On the ionisation energy and minimum direct gap of films with (11-20) faces

The table below lists the ionisation energy and minimum direct gap of 15 films with (11-20) faces, as calculated with PBE in GPAW. Relaxation of the crystal structures had been carried out beforehand with PBEsol.

| crystal | crystal structure | film | ionisation energy (eV) | minimum direct gap (eV) |
|---|---|---|---|---|
| Mg5Si5Bi2As8(11-20) | – | 10 Å, Bi at the surface | 4.319 | 0.33 |
| BiSb3(11-20) | R3m | 6.6 Å | 4.338 | 0.25 |
| TiSiGeC(11-20) | P3m1 | 5.4 Å | 4.632 | 0.74 |
| MgTiIn2N4(11-20) | P-6m2 | 7.0 Å | 4.654 | 0.86 |
| Al2GaSb3(11-20) | – | 9 Å, Sb at the surface | 4.748 | 1.11 |
| ScAl2InN4(11-20) | P3m1 | 8.3 Å | 4.781 | 1.46 |
| SiGePbC(11-20) | R3m | 3.8 Å | 4.781 | 0.85 |
| AlGaSbP(11-20) | P3m1 | 6.1 Å | 4.903 | 0.79 |
| AlBN2(11-20) | – | 7 Å, Al at the surface | 4.945 | 2.48 |
| HgZnTe2(11-20) | R3m | 6.7 Å | 4.997 | 1.19 |
| Ag2IBr(11-20) | R3m | 4.5 Å | 5.433 | 2.07 |
| GaIn2N3(11-20) | P3m1 | 3.4 Å | 5.480 | 1.52 |
| ZnCdSe2(11-20) | P3m1 | 8.3 Å | 5.808 | 1.81 |
| ZnS(11-20) | wurtzite | 3.8 Å | 6.291 | 3.41 |
| Al2O3(11-20) | R-3c | 7.2 Å | 6.950 | 3.19 |

The largest minimum direct gap in the table was that of ZnS(11-20) (3.41 eV), and the smallest was that of BiSb3(11-20) (0.25 eV). On the whole, where the minimum direct gap was larger, the ionisation energy was higher too. Compared with AlGaSbP(11-20), Al2GaSb3(11-20) had a larger minimum direct gap, 1.11 eV against 0.79 eV, and yet a lower ionisation energy, 4.748 eV against 4.903 eV, contrary to the tendency.